The following table gives calculated substitution energy, maximum atomic spin moment and gap between filled and empty levels for 6 antimony-doped crystals. The calculations used PBEsol and were carried out with VASP.

| crystal | crystal structure | defect | substitution energy (eV) | max. spin moment of an atom (μB) | gap between filled and empty levels (eV) |
|---|---|---|---|---|---|
| SrLi4Se2Br2 | P4/mmm | Sb-doped, cell of 36 atoms | 3.3 | 0.283 | 0.291 |
| WTeSe | – | Sb-doped, sheet, cell of 36 atoms | 3.5 | 0.094 | 0.000 |
| Mg2SeS | R3m | Sb-doped, cell of 28 atoms | 3.8 | 0.256 | 0.334 |
| Pt3Se5S | – | Sb-doped, sheet, cell of 36 atoms | 1.1 | 0.071 | 0.000 |
| KMgF3 | cubic perovskite | Sb-doped, cell of 40 atoms | 8.8 | 0.307 | 0.000 |
| Mg2CdSeS2 | Cmc2_1 | Sb-doped, cell of 36 atoms | 4.0 | 0.267 | 0.239 |

The gap between filled and empty levels does not follow the maximum atomic spin moment in any evident way within this set.

Only neutral defects are included, and the energies assume that atoms are exchanged with the pure elements.